This table contains calculated values of the Fermi velocity, mean nearest-neighbour distance and density of states near the Fermi level for 8 crystals that contain scandium. The calculations were made with PBEsol in GPAW.

```
crystal,mean Fermi velocity (×10⁵ m/s),mean nearest-neighbour distance (Å),DOS within 0.2 eV of the Fermi level (states/eV per atom)
Sc3Al (Cu3Au type),2.360,3.092,1.369
ScZrVMn (Pmmm),2.367,2.772,1.411
ScCu (Cmcm),2.603,2.651,0.830
LiSc (P4/mmm),2.843,2.955,1.160
NaScCdHg (P4mm),3.890,3.023,0.743
ScIr3 (Cu3Au type),4.037,2.754,1.016
LiScAuSn (F-43m),4.149,2.866,0.535
MgScAg2 (Heusler),5.262,2.880,0.665
```

Sorting by the mean nearest-neighbour distance does not bring the Fermi velocity into any recognisable order. The largest mean nearest-neighbour distance in the table is found for Sc3Al (3.092 Å), the smallest for ScCu (2.651 Å).